For 9 films with (111) faces, the density of states near the Fermi level and work function were calculated with PBE, using CP2K, and the results are collected in the table.

\begin{tabular}{lrrrr}
\hline
crystal & crystal structure & film & DOS within 0.2 eV of the Fermi level (states/eV per atom) & work function (eV) \\
\hline
Ag(111) & – & 10 Å, Ag at the surface & 0.3 & 4.4 \\
GaInAu(111) & – & 7 Å, In at the surface & 0.4 & 3.8 \\
Co2CuSi3(111) & – & 12 Å, Cu at the surface & 0.5 & 4.4 \\
Zr2Al3Ir3(111) & – & 9 Å, Al at the surface & 0.5 & 4.3 \\
Ru(111) & fcc & 11.0 Å & 1.3 & 5.0 \\
Zr3Al(111) & Cu3Au type & 10.1 Å & 1.5 & 4.2 \\
Ti2Ta(111) & – & 14 Å, Ta at the surface & 1.6 & 5.2 \\
Rh(111) & – & 9 Å, Rh at the surface & 1.7 & 5.2 \\
Pt(111) & fcc & 6.9 Å & 2.3 & 5.8 \\
\hline
\end{tabular}

In most pairs of crystals, the one with the larger work function also has the higher density of states near the Fermi level. The tendency does not hold for Ag(111) compared with Zr3Al(111). With 4.4 eV its work function is larger than the 4.2 eV of Zr3Al(111), while its density of states near the Fermi level of 0.3 states/eV per atom is lower than 1.5 states/eV per atom.